Here we compare 7 sheets that contain gallium. We calculate their layer spacing and energy above the bulk with SevenNet-0+D3(BJ), using SevenNet.

```
crystal,form,layer spacing (Å),energy above the bulk (J/m²)
GaGeTe,2 layers,11.8086,0.30
Ga2BiSbTe6,2 layers,10.6934,0.35
GaInTe2,2 layers,8.5220,0.32
GaInTeSe,4 layers,8.2814,0.36
Ga2TeSe,2 layers,8.1559,0.33
GaS,2 layers,7.8208,0.29
GaTe,2 layers,7.6015,0.32
```

The energy above the bulk ranges from 0.29 J/m² for GaS to 0.36 J/m² for GaInTeSe. Knowing the layer spacing of a crystal in this table tells us little about its energy above the bulk.